# Computed degrees of spin polarisation near the Fermi level of crystals of space group P-6m2

For 8 crystals of space group P-6m2, we calculated the degrees of spin polarisation near the Fermi level with LDA in GPAW, and the results are collected below. Before these calculations, all structures had been relaxed using rev-vdW-DF2. No calculation is needed for the mean atomic mass, which is fixed by the chemical formula.

| crystal | degree of spin polarisation (%) | mean atomic mass (u) |
|---|---|---|
| TaCrTe4 | 27 | 123.89 |
| TaFeTe4 | 16 | 124.53 |
| NbFeSe4 | 15 | 77.44 |
| MoPF | 13 | 48.64 |
| VMoS4 | 13 | 45.86 |
| ReMoTe4 | 7 | 132.09 |
| VPtTe2Se2 | 6 | 109.86 |
| ReWTe4 | 6 | 146.74 |

There is no clear trend linking the degree of spin polarisation near the Fermi level to the mean atomic mass in this set.